## Ionisation energy, electron affinity and band gap of films with (110) faces

The table lists the ionisation energy, electron affinity and band gap of 10 films with (110) faces. The values were calculated with HSE06@PBE in GPAW. The calculations used structures relaxed beforehand with r2SCAN.

```
crystal        crystal structure             film  ionisation energy (eV)  electron affinity (eV)  band gap (eV)
Cs2SnCl6(110)              Fm-3m           14.6 Å                     8.2                     4.1          4.034
SnSiO4(110)               C222_1            5.1 Å                     9.6                     5.0          4.519
CdSe(110)            zinc blende           11.0 Å                     6.2                     4.3          1.960
GaAs(110)            zinc blende            8.0 Å                     5.3                     3.7          1.650
Si3Ge(110)                  Pmma  6.9 Å, H-capped                     5.8                     3.3          2.527
Cd3TeSe2(110)             Cmc2_1            8.7 Å                     6.1                     3.9          2.203
CdS(110)             zinc blende           10.3 Å                     6.6                     4.2          2.423
BaSe(110)              rock salt           11.6 Å                     4.3                     2.0          2.363
MgSe(110)            zinc blende            8.4 Å                     6.9                     3.1          3.722
AgInTe2(110)               I-42d            4.5 Å                     5.9                     3.6          2.370
```

The ionisation energy and the band gap tend to rise together. A higher ionisation energy usually goes with a larger band gap. CdSe(110) and Si3Ge(110) are an exception. CdSe(110) has the higher ionisation energy (6.2 eV against 5.8 eV). Yet its band gap is smaller, at 1.960 eV against 2.527 eV. SnSiO4(110) has the highest ionisation energy in the table (9.6 eV). The lowest belongs to BaSe(110) (4.3 eV).